Using VASP 6.6.1 at the PBEsol level, we obtain the minimum direct gap and mean nearest-neighbour distance for 12 crystals that contain titanium. The table below summarizes them. Unlike the other columns, the mean atomic mass requires no calculation, since the formula determines it.

\begin{tabular}{lrrrr}
\hline
crystal & structure & minimum direct gap (eV) & mean atomic mass (u) & mean nearest-neighbour distance (Å) \\
\hline
TiSi2GeO8 & P3 & 4.49 & 25 & 1.6467 \\
TiSiGeO6 & P2 & 4.33 & 27 & 1.6819 \\
Mg4TiSnO8 & F-43m & 2.96 & 28 & 1.9468 \\
Mg2ZrTiO6 & I4mm & 3.01 & 28 & 1.9178 \\
ZrTi3O8 & Cm & 2.59 & 30 & 1.9297 \\
Zr2TiO6 & I4/mmm & 1.50 & 36 & 2.1455 \\
ZrHfTi2O8 & Cmmm & 2.24 & 41 & 1.9838 \\
ZrHfTiGeO8 & I-4 & 3.47 & 43 & 1.8675 \\
LaTi2AgO6 & P4/mmm & 2.09 & 44 & 2.0778 \\
HfTiO4 & P4/nbm & 3.00 & 48 & 1.9158 \\
Ba3Ti2SnO9 & P4/mmm & 1.96 & 51 & 2.1599 \\
PbTiO3 & Amm2 & 2.27 & 61 & 1.9875 \\
\hline
\end{tabular}

- Ba3Ti2SnO9 shows the largest mean nearest-neighbour distance in the table (2.1599 Å), while TiSi2GeO8 shows the smallest (1.6467 Å).
- Crystals with a larger minimum direct gap mostly have a smaller mean nearest-neighbour distance.
- Compare Mg4TiSnO8 with ZrTi3O8. The minimum direct gap of Mg4TiSnO8 is larger (2.96 eV against 2.59 eV), while its mean nearest-neighbour distance is larger (1.9468 Å against 1.9297 Å).